Table of gap between filled and empty levels, defect formation energy and maximum shift of a host atom for oxygen vacancies

The following table gives gap between filled and empty levels, defect formation energy and maximum shift of a host atom for 6 oxygen vacancies, as calculated by VASP 6.6.1 at the r2SCAN level.

| crystal | crystal structure | defect | gap between filled and empty levels (eV) | defect formation energy (eV) | max. shift of a host atom (Å) |
|---|---|---|---|---|---|
| Li3ClO | Pm-3m | O vacancy, cell of 39 atoms | 2.161 | 7.461 | 0.1 |
| Zr3SiO8 | P-43m | O vacancy (4-fold site), cell of 47 atoms | 2.357 | 6.464 | 0.2 |
| LuNbO4 | P2/c | O vacancy (4-fold site), cell of 23 atoms | 1.165 | 6.069 | 0.1 |
| MgZnO2 | Pmc2_1 | O vacancy (site 1 of 2), cell of 31 atoms | 2.644 | 5.261 | 0.3 |
| Al3InO6 | R3 | O vacancy (4-fold site), cell of 39 atoms | 3.241 | 5.230 | 0.5 |
| SiGeO4 | Cmmm | O vacancy (next to 1 Ge and 2 Si), cell of 23 atoms | 3.724 | 5.153 | 0.7 |

Crystals with a larger gap between filled and empty levels tend to have a larger maximum shift of a host atom.

The defect energies assume neutral defects and exchange of atoms with the pure elements.